# Survey of point defects in crystals that contain indium: distance to the site's neighbours and change in volume per atom

Below are 15 point defects in crystals that contain indium with their distance to the site's neighbours and change in volume per atom. Every value comes from a CHGNet 0.3.0 calculation in the chgnet package.

```json
[
  {"crystal": "YSc2In2N5", "crystal structure": "Immm", "defect": "10% Si", "mean distance to neighbours (Å)": 2.58, "change in volume (%)": 7.355},
  {"crystal": "Y3ScAl4In4N12", "crystal structure": "P3m1", "defect": "O-doped, cell of 24 atoms", "mean distance to neighbours (Å)": 2.41, "change in volume (%)": 3.426},
  {"crystal": "InN", "crystal structure": "wurtzite", "defect": "Se-doped, cell of 36 atoms", "mean distance to neighbours (Å)": 2.67, "change in volume (%)": 3.382},
  {"crystal": "Ga3InN4", "crystal structure": "P3m1", "defect": "16.7% Ge", "mean distance to neighbours (Å)": 1.96, "change in volume (%)": 1.740},
  {"crystal": "AlGaIn2P4", "crystal structure": "R3m", "defect": "Cd-doped, cell of 32 atoms", "mean distance to neighbours (Å)": 2.57, "change in volume (%)": 1.544},
  {"crystal": "In6Sb5P", "crystal structure": "P-3m1", "defect": "20% Sn", "mean distance to neighbours (Å)": 3.14, "change in volume (%)": 1.424},
  {"crystal": "V2In2S3O3", "crystal structure": "C2", "defect": "11.1% Cl", "mean distance to neighbours (Å)": 2.80, "change in volume (%)": 1.272},
  {"crystal": "ZnInAsTe", "crystal structure": "R3m", "defect": "Br-doped, cell of 28 atoms", "mean distance to neighbours (Å)": 2.92, "change in volume (%)": 0.869},
  {"crystal": "In6As5P", "crystal structure": "Pm", "defect": "Se-doped, cell of 24 atoms", "mean distance to neighbours (Å)": 2.81, "change in volume (%)": 0.864},
  {"crystal": "MgIn2S4", "crystal structure": "spinel", "defect": "Se-doped, cell of 28 atoms", "mean distance to neighbours (Å)": 2.71, "change in volume (%)": 0.864},
  {"crystal": "GaInSbAs", "crystal structure": "P3m1", "defect": "11.1% Sn", "mean distance to neighbours (Å)": 2.73, "change in volume (%)": 0.461},
  {"crystal": "Al2In2SbAs2P", "crystal structure": "Pmm2", "defect": "12.5% Se", "mean distance to neighbours (Å)": 2.71, "change in volume (%)": 0.165},
  {"crystal": "Al5InSb6", "crystal structure": "Pm", "defect": "Ge-doped, cell of 24 atoms", "mean distance to neighbours (Å)": 2.67, "change in volume (%)": 0.150},
  {"crystal": "YAl2InN4", "crystal structure": "P3m1", "defect": "Ti-doped, +3% biaxial strain in the (0001) plane, cell of 32 atoms", "mean distance to neighbours (Å)": 2.04, "change in volume (%)": -0.324},
  {"crystal": "In2CS", "crystal structure": "P3m1", "defect": "25% Sn, +1% biaxial strain in the (0001) plane", "mean distance to neighbours (Å)": 2.16, "change in volume (%)": -0.699}
]
```

The change in volume per atom ranges from −0.699 % for In2CS with 25% Sn to 7.355 % for YSc2In2N5 with 10% Si. Knowing the distance to the site's neighbours of a crystal here says little about its change in volume per atom. For YSc2In2N5 with 10% Si and Cd-doped AlGaIn2P4, the distances to the site's neighbours almost match at 2.58 Å and 2.57 Å, yet the changes in volume per atom are clearly apart, 7.355 % against 1.544 %. Averaged over the 3 crystals that contain yttrium, the change in volume per atom is 3.486 %. For the remaining crystals it is 1.003 %.